The table holds 12 films with (110) faces with their ionisation energy, minimum direct gap, mean nearest-neighbour distance and surface energy, all calculated with WC using SIESTA.

| crystal | crystal structure | film | ionisation energy (eV) | minimum direct gap (eV) | mean nearest-neighbour distance (Å) | surface energy (J/m²) |
|---|---|---|---|---|---|---|
| InBi(110) | zinc blende | 9.7 Å | 4.00 | 0.3 | 2.918 | 0.342 |
| GeSnTe2(110) | P4/mmm | 6.1 Å | 4.07 | 0.5 | 2.826 | 0.220 |
| GaCuSe2(110) | I-42d | 5.9 Å | 5.35 | 0.9 | 2.393 | 0.430 |
| GaBi(110) | zinc blende | 4.6 Å | 4.25 | 1.1 | 2.732 | 0.370 |
| SnS(110) | Pnma | 5.6 Å | 5.03 | 1.1 | 2.556 | 0.545 |
| LiZnP(110) | half-Heusler | 6.1 Å | 4.13 | 1.3 | 2.434 | 0.799 |
| SnS2(110) | I-42d | 9.7 Å | 6.33 | 1.4 | 2.385 | 0.596 |
| SrTe(110) | rock salt | 11.9 Å | 3.70 | 1.6 | 3.243 | 0.710 |
| YVO4(110) | I4_1/amd | 10.1 Å | 7.34 | 2.7 | 1.804 | 0.864 |
| NbBO4(110) | I4_1/amd | 6.5 Å | 7.72 | 2.7 | 1.579 | 1.580 |
| ZnF2(110) | rutile | 6.7 Å | 8.64 | 3.8 | 1.974 | 0.503 |
| K2IBr(110) | P4/mmm | 5.9 Å | 5.08 | 3.9 | 3.365 | 0.160 |

Of all rows, K2IBr(110) shows the largest mean nearest-neighbour distance, at 3.365 Å. The smallest mean nearest-neighbour distance belongs to NbBO4(110), at 1.579 Å. The ionisation energy and the mean nearest-neighbour distance tend to move in opposite directions in this table, although a few rows break the pattern. I note K2IBr(110) as an exception. Against GeSnTe2(110), it has the higher ionisation energy (5.08 eV against 4.07 eV), while its mean nearest-neighbour distance is larger (3.365 Å against 2.826 Å).